Computed band gaps for crystals of space group Cm

I calculated the band gaps of 8 crystals of space group Cm with GLLB-SC, using GPAW 26.7.0, and collect the results in the table below. The structures used here had been relaxed with PBE in advance. The mean atomic mass follows from the formula and does not depend on the calculations.

| crystal | mean atomic mass (u) | band gap (eV) |
|---|---|---|
| Al5InN6 | 28 | 3.982 |
| MgZn5S6 | 45 | 3.770 |
| Al2GaInN4 | 37 | 2.827 |
| SiGe2PbS5 | 60 | 1.360 |
| SiGe | 50 | 0.890 |
| SiGe2PbSe5 | 86 | 0.468 |
| Si3Ge13 | 64 | 0.327 |
| SiGe2PbTe5 | 113 | 0.258 |

At 3.982 eV, the band gap of Al5InN6 is the largest in the table. The smallest band gap, 0.258 eV, belongs to SiGe2PbTe5. I observe a general tendency for the mean atomic mass to be lower in crystals whose band gap is larger, with some exceptions. I find a departure from this tendency in MgZn5S6 and Al2GaInN4. The band gap is 3.770 eV for MgZn5S6 and 2.827 eV for Al2GaInN4, so it is larger for MgZn5S6, yet the mean atomic mass of MgZn5S6, 45 u, is higher than the 37 u of Al2GaInN4.